Table 1 lists the substitution energy and density of states near the Fermi level of 15 bismuth-doped crystals. I calculated all values with r2SCAN in GPAW.

\begin{tabular}{lrrrr}
\hline
crystal & crystal structure & defect & substitution energy (eV) & DOS within 0.4 eV of the Fermi level (states/eV per atom) \\
\hline
AuSb2 & Pa-3 & Bi-doped, cell of 24 atoms & 0.093 & 0.40 \\
Si3Sn2C & P3m1 & Bi-doped, cell of 24 atoms & 1.708 & 0.19 \\
SrAlSi & P-6m2 & Bi-doped, cell of 24 atoms & 0.607 & 0.39 \\
TiSi & Cmmm & Bi-doped, cell of 32 atoms & 1.956 & 0.59 \\
TiNb2MoN4 & P-6m2 & Bi-doped, cell of 32 atoms & 6.608 & 0.51 \\
Si3Ge3SnC & Pmm2 & Bi-doped, cell of 32 atoms & 0.717 & 0.13 \\
NbO & Pm-3m & Bi-doped, cell of 24 atoms & 4.871 & 0.35 \\
Cd3TeSe2 & P-3m1 & Bi-doped, cell of 24 atoms & 1.230 & 0.20 \\
Nb3Sn & Pm-3n & Bi-doped, cell of 32 atoms & 0.689 & 1.06 \\
Si4GeC & P3m1 & Bi-doped, cell of 24 atoms & 2.573 & 0.16 \\
Cu3AsS4 & I-42m & Bi-doped, cell of 32 atoms & 0.308 & 0.34 \\
ZrTi2N3 & P-3m1 & Bi-doped, cell of 24 atoms & 8.276 & 0.37 \\
TaNb2CN2 & P3m1 & Bi-doped, cell of 24 atoms & 7.247 & 0.38 \\
SiSnC2 & R3m & Bi-doped, cell of 28 atoms & 2.157 & 0.11 \\
GeSb2Te4 & R-3m & Bi-doped, cell of 28 atoms & -0.519 & 0.43 \\
\hline
\end{tabular}

In this table I find no clear relation between the substitution energy and the density of states near the Fermi level. I find the highest density of states near the Fermi level for Bi-doped Nb3Sn (1.06 states/eV per atom) and the lowest density of states near the Fermi level for Bi-doped SiSnC2 (0.11 states/eV per atom). Splitting the table, the 4 crystals that contain niobium average 0.57 states/eV per atom in density of states near the Fermi level, while the others average 0.30 states/eV per atom.

Defect energies are for neutral defects, with atoms taken from or returned to the pure elements.